We look at 9 crystals that contain silver. Their maximum atomic spin moments were calculated with PBE+U. The code was VASP. Unlike the other columns, the mean atomic mass is not computed. The formula gives it.

| crystal | max. spin moment of an atom (μB) | mean atomic mass (u) |
|---|---|---|
| V3Fe4AgO12 (C2/m) | 4.25 | 33.8 |
| Mn3GaAg2O8 (P2/c) | 4.07 | 41.3 |
| Mn3Co4AgO12 (Im-3) | 3.92 | 35.0 |
| MnAg3O3 (P4_2/mnm) | 3.82 | 60.9 |
| NaFe2AgO3 (P2_12_12_1) | 3.68 | 41.5 |
| MnAg5BiO6 (P-31c) | 3.45 | 69.2 |
| MnTl3Ag2F9 (Pmc2_1) | 3.17 | 70.3 |
| Ti2MnAg6F18 (P-3m1) | 3.05 | 42.2 |
| Cr2NiAg3O6 (C2/m) | 2.93 | 48.5 |

Sort the crystals by maximum atomic spin moment. The mean atomic mass then mostly falls along the list. So a larger maximum atomic spin moment tends to go with a lower mean atomic mass. The tendency does not hold for MnAg3O3 and Ti2MnAg6F18. The maximum atomic spin moment is 3.82 μB for MnAg3O3 and 3.05 μB for Ti2MnAg6F18. The mean atomic mass is 60.9 u for MnAg3O3 and 42.2 u for Ti2MnAg6F18, so higher for MnAg3O3. Compare also MnAg5BiO6 with Cr2NiAg3O6. The maximum atomic spin moment is larger for MnAg5BiO6 (3.45 μB) than for Cr2NiAg3O6 (2.93 μB). The mean atomic mass of MnAg5BiO6 (69.2 u) is nevertheless higher than that of Cr2NiAg3O6 (48.5 u). The maximum atomic spin moment ranges from 2.93 μB for Cr2NiAg3O6 to 4.25 μB for V3Fe4AgO12.